### Films that contain palladium and their calculated work function and density of states near the Fermi level

Calculations with PBE in CP2K provide the work function and density of states near the Fermi level of the 13 films that contain palladium compiled below. Geometries were taken from a prior relaxation with PBEsol.

\begin{tabular}{lrrrr}
\hline
crystal & crystal structure & film & work function (eV) & DOS within 0.2 eV of the Fermi level (states/eV per atom) \\
\hline
Sc2CdPd2Sb(110) & – & 9 Å, Cd at the surface & 3.76 & 0.546 \\
Pd2SiGe(010) & Pmc2\_1 & 18.5 Å & 4.29 & 0.387 \\
InAuPdSn(11-20) & P3m1 & 6.3 Å & 4.41 & 0.499 \\
Pd2Ge(10-10) & P-62m & 17.4 Å & 4.45 & 0.266 \\
CoPdO2(11-20) & R-3m & 4.2 Å & 4.45 & 0.840 \\
PdSi(010) & Pnma & 13.8 Å & 4.59 & 0.341 \\
NiPdSi2(010) & P2\_1/m & 8.5 Å & 4.64 & 0.411 \\
CoPdSi2(100) & P2\_1 & 13.8 Å & 4.67 & 0.478 \\
PdSeS(001) & P2\_1/c & 11.6 Å & 4.68 & 0.280 \\
PdIr(11-20) & R-3m & 9.5 Å & 4.81 & 1.601 \\
Pd2TeSe3(100) & P2\_1 & 6.3 Å & 4.83 & 0.256 \\
PdRu2(0001) & – & 13 Å, Pd at the surface & 5.00 & 1.034 \\
AuPd(11-20) & WC type & 4.2 Å & 5.08 & 1.188 \\
\hline
\end{tabular}

The work function ranges from 3.76 eV for Sc2CdPd2Sb(110) to 5.08 eV for AuPd(11-20). The work function shows no systematic dependence on the density of states near the Fermi level among these crystals.